**Calculated lattice parameter c, density of states near the Fermi level and mean nearest-neighbour distance of crystals of space group P2/m that contain nitrogen**

For this exercise we take 6 crystals of space group P2/m that contain nitrogen and tabulate their lattice parameter c, density of states near the Fermi level and mean nearest-neighbour distance. Every value was calculated with rev-vdW-DF2, using CP2K.

| crystal | c (Å) | DOS within 0.2 eV of the Fermi level (states/eV per atom) | mean nearest-neighbour distance (Å) |
|---|---|---|---|
| SrZn2N2 | 5.6213 | 0.21 | 2.1108 |
| ZrHfCN | 5.6542 | 0.25 | 2.3024 |
| HfTiNb2N4 | 5.4262 | 0.40 | 2.1712 |
| ZrTi2NbN4 | 5.3926 | 0.43 | 2.1600 |
| HfTi2NbN4 | 5.3467 | 0.43 | 2.1573 |
| Ti2NbMoN4 | 5.3456 | 0.47 | 2.1283 |

Crystals with a larger lattice parameter c tend, on the whole, to have a lower density of states near the Fermi level. This does not hold for every pair. Although the lattice parameter c of ZrHfCN (5.6542 Å) is larger than that of SrZn2N2 (5.6213 Å), the density of states near the Fermi level of ZrHfCN is higher: 0.25 states/eV per atom against 0.21 states/eV per atom. The lattice parameter c is largest for ZrHfCN (5.6542 Å) and smallest for Ti2NbMoN4 (5.3456 Å).